The following table holds the mean nearest-neighbour distance, surface energy and minimum direct gap of 17 films that contain barium. All values come from calculations with r2SCAN in the unnamed code.

```
crystal           crystal structure    film  mean nearest-neighbour distance (Å)  surface energy (J/m²)  minimum direct gap (eV)
BaTiAg2S4(010)                 I222  10.5 Å                                 2.43                    0.3                      1.0
BaNiF6(11-20)                  R-3m   3.7 Å                                 1.90                    0.3                      2.2
BaO2(001)                    I4/mmm   6.9 Å                                 1.87                    0.3                      3.0
BaZnF4(010)                  Cmc2_1  21.8 Å                                 2.10                    0.3                      5.4
Ba2HfSe4(100)                I4/mmm  10.2 Å                                 2.77                    0.4                      1.7
Ba3ZnN2O(110)                P4/mmm  14.4 Å                                 2.27                    0.4                      0.6
BaSe2(010)                     C2/c   4.8 Å                                 2.65                    0.4                      1.7
Ba4P2O(110)                    Cmce   6.5 Å                                 2.76                    0.5                      1.1
BaNaP(10-10)                  P-62m  20.4 Å                                 3.07                    0.6                      0.9
Ba3Lu2O6(101)                I4/mmm  12.6 Å                                 2.25                    0.8                      3.1
BaMg2As2(11-20)               P-3m1  11.2 Å                                 2.77                    0.8                      1.6
BaSrZn2S2O2(010)               Amm2   7.7 Å                                 2.20                    0.8                      2.5
Ba2CdAs2(100)                Cmc2_1   6.8 Å                                 2.86                    0.8                      1.0
BaAgP(11-20)               P6_3/mmc   6.6 Å                                 2.73                    0.9                      0.4
BaZn2P2(100)                 I4/mmm   5.9 Å                                 2.54                    1.0                      0.3
BaSrO2(11-20)                  R-3m   9.6 Å                                 2.50                    1.1                      1.9
Ba2YNbO6(110)                 Fm-3m   9.0 Å                                 2.15                    1.4                      2.7
```

The largest value of the minimum direct gap belongs to BaZnF4(010) (5.4 eV) and the smallest to BaZn2P2(100) (0.3 eV). Crystals with a larger minimum direct gap mostly have a smaller mean nearest-neighbour distance.

Ba2HfSe4(100) departs from this tendency. Its minimum direct gap is larger than that of Ba3ZnN2O(110) (1.7 eV against 0.6 eV), but its mean nearest-neighbour distance is larger (2.77 Å against 2.27 Å). BaMg2As2(11-20) and BaZn2P2(100) also depart from the tendency. BaMg2As2(11-20) has the larger minimum direct gap of the two, at 1.6 eV against 0.3 eV, yet its mean nearest-neighbour distance of 2.77 Å is larger than the 2.54 Å of BaZn2P2(100).